### Bulk modulus, maximum zone-centre phonon frequency without LO shift, shear modulus and lattice parameter a of crystals of space group Pm-3 that contain tungsten

This table covers 6 crystals of space group Pm-3 that contain tungsten and gives bulk modulus, maximum zone-centre phonon frequency without LO shift, shear modulus and lattice parameter a for each. The values come from PET-OMat-S calculations run in UPET.

| crystal | bulk modulus (GPa) | max. phonon at Γ, no LO shift (cm⁻¹) | shear modulus (GPa) | a (Å) |
|---|---|---|---|---|
| CoPtW6 | 282.67 | 252.99 | 96.5 | 4.99 |
| CuPtW6 | 268.69 | 245.94 | 88.0 | 5.00 |
| AgPtW6 | 258.45 | 227.08 | 50.6 | 5.06 |
| AlPtW6 | 254.17 | 326.29 | 108.2 | 5.03 |
| ZnNiW6 | 251.89 | 245.20 | 85.9 | 4.97 |
| AlGaW6 | 251.56 | 339.56 | 115.8 | 5.00 |

The order by shear modulus and the order by maximum zone-centre phonon frequency without LO shift agree, with no exception. The maximum zone-centre phonon frequency without LO shift of AlGaW6 is the highest here, at 339.56 cm⁻¹. That of AgPtW6 is the lowest, at 227.08 cm⁻¹.